Using MACE 0.3.16 with MACE-MPA-0, we computed the elastic constant C11, volume per atom and density for a set of 12 crystals of space group P4/mmm that contain oxygen, listed in the table that follows. The mean atomic mass in the table is not a calculated result but follows directly from each formula.

```
crystal     C11 (GPa)  volume per atom (Å³)  mean atomic mass (u)  density (g/cm³)
Ba2NbSbO6      215.67                15.544                 58.53              6.3
CaEuTi2O6      329.11                12.026                 38.38              5.3
InAuO          130.27                17.872                109.26             10.2
SrTi3O6        292.86                11.924                 32.72              4.6
Ba2ZrTiO6      282.16                14.240                 50.97              5.9
SbBrO2         291.01                20.861                 58.42              4.6
Mg2ZrTiO6      262.55                12.723                 28.37              3.7
SrZrTeO2       188.19                21.499                 67.69              5.2
Ba2SrHf3O9     311.42                14.641                 69.45              7.9
Ba2NbAsO6      229.12                14.695                 53.85              6.1
La3Al2FeO9     318.88                11.470                 44.70              6.5
Ba2NbBiO6      215.60                16.379                 67.25              6.8
```

Among these crystals, CaEuTi2O6 has the highest elastic constant C11, at 329.11 GPa, while InAuO has the lowest elastic constant C11, at 130.27 GPa. On the whole, the elastic constant C11 and the volume per atom run against each other: where the elastic constant C11 is higher, the volume per atom tends to be smaller. Compare SbBrO2 with Ba2NbSbO6: the elastic constant C11 is higher for SbBrO2 (291.01 GPa against 215.67 GPa), while the volume per atom is larger (20.861 Å³ against 15.544 Å³). Ba2SrHf3O9 and Mg2ZrTiO6 break the pattern as well: Ba2SrHf3O9 has the higher elastic constant C11 (311.42 GPa against 262.55 GPa), yet its volume per atom is larger than that of Mg2ZrTiO6 (14.641 Å³ against 12.723 Å³). Moving down a group changes the elastic constant C11 in a steady downward way here: Ba2NbAsO6 229.12 GPa, Ba2NbSbO6 215.67 GPa, Ba2NbBiO6 215.60 GPa. SrTi3O6 and SbBrO2 have nearly the same elastic constant C11 (292.86 GPa and 291.01 GPa), but their values of volume per atom differ clearly: 11.924 Å³ against 20.861 Å³. For the 4 entries that contain titanium, the mean elastic constant C11 comes to 291.67 GPa, while the remaining crystals average 237.52 GPa.